Listed here are 11 crystals that contain tantalum together with their transverse speed of sound, formation energy and shear modulus, each calculated with PET-MAD-S 1.6 in UPET 0.3.1.

| crystal | structure | transverse speed of sound (km/s) | formation energy (eV/atom) | shear modulus (GPa) |
|---|---|---|---|---|
| TaNb | Cmmm | 1.3 | 0.00 | 22.64 |
| TaNb2W | Heusler | 1.8 | −0.02 | 42.46 |
| TaNbMo2 | P2/m | 2.4 | −0.07 | 64.60 |
| TaNbBi2 | Imm2 | 2.3 | 0.35 | 64.62 |
| TaC | zinc blende | 2.6 | −0.24 | 79.96 |
| TaAlRu2 | Heusler | 3.2 | −0.83 | 120.50 |
| Ta2C | CdI2 type | 2.9 | −0.72 | 124.18 |
| TaWSiC | P3m1 | 3.3 | −0.27 | 143.03 |
| Hf2TaNbC4 | Imma | 3.7 | −0.93 | 167.50 |
| Hf2TaNbN4 | P3m1 | 3.7 | −1.61 | 181.34 |
| TaV2N3 | P-6m2 | 5.1 | −1.34 | 251.57 |

The highest transverse speed of sound in the table belongs to TaV2N3, at 5.1 km/s. The lowest belongs to TaNb, at 1.3 km/s. A higher transverse speed of sound generally goes together with a higher shear modulus in this table. TaNbMo2 and TaNbBi2 run against this tendency. TaNbMo2 has the higher transverse speed of sound of the two (2.4 km/s against 2.3 km/s), yet its shear modulus is lower (64.60 GPa against 64.62 GPa).

The calculations say nothing about whether all of these crystals can be made. Some of them have not been made and exist only as proposals.